Listed below are the outward shift of the neighbours, maximum shift of a host atom and density of states near the Fermi level of 9 point defects in crystals that contain tantalum, as calculated with r2SCAN in VASP.

<table>
<tr><th>crystal</th><th>crystal structure</th><th>defect</th><th>mean outward shift of neighbours (Å)</th><th>max. shift of a host atom (Å)</th><th>DOS within 0.4 eV of the Fermi level (states/eV per atom)</th></tr>
<tr><td>ZrTaNb2N4</td><td>P-6m2</td><td>Zr-on-Nb antisite, cell of 32 atoms</td><td>0.038</td><td>0.042</td><td>0.26</td></tr>
<tr><td>ZrTa2C3</td><td>I4/mmm</td><td>Zr vacancy, cell of 29 atoms</td><td>0.034</td><td>0.079</td><td>0.25</td></tr>
<tr><td>TaNbCN</td><td>R3m</td><td>N vacancy, cell of 27 atoms</td><td>-0.051</td><td>0.084</td><td>0.31</td></tr>
<tr><td>TaNbC2</td><td>R-3m</td><td>Nb vacancy, cell of 27 atoms</td><td>0.038</td><td>0.116</td><td>0.26</td></tr>
<tr><td>Ta2VC3</td><td>P-3m1</td><td>V-on-Ta antisite, cell of 24 atoms</td><td>-0.032</td><td>0.138</td><td>0.39</td></tr>
<tr><td>Ta3Nb2C5</td><td>C2/m</td><td>Ta vacancy (site 2 of 2), cell of 29 atoms</td><td>0.053</td><td>0.152</td><td>0.26</td></tr>
<tr><td>TaNbN2</td><td>P-3m1</td><td>Nb vacancy, cell of 35 atoms</td><td>0.057</td><td>0.155</td><td>0.32</td></tr>
<tr><td>Zr2TaC</td><td>P6_3/mmc</td><td>Zr vacancy, cell of 31 atoms</td><td>0.124</td><td>0.180</td><td>0.68</td></tr>
<tr><td>TaWO4</td><td>P-42_1m</td><td>Ta vacancy, cell of 23 atoms</td><td>0.110</td><td>0.394</td><td>0.34</td></tr>
</table>

On the whole, a larger maximum shift of a host atom tends to come with a larger outward shift of the neighbours. An exception: the V-on-Ta antisite in Ta2VC3 has a maximum shift of a host atom of 0.138 Å and the Zr-on-Nb antisite in ZrTaNb2N4 one of 0.042 Å, so the maximum shift of a host atom of the V-on-Ta antisite in Ta2VC3 is larger. Even so, the outward shift of the neighbours of the V-on-Ta antisite in Ta2VC3 (-0.032 Å) is smaller than that of the Zr-on-Nb antisite in ZrTaNb2N4 (0.038 Å). The outward shift of the neighbours is largest for the Zr vacancy in Zr2TaC (0.124 Å) and smallest for the N vacancy in TaNbCN (-0.051 Å).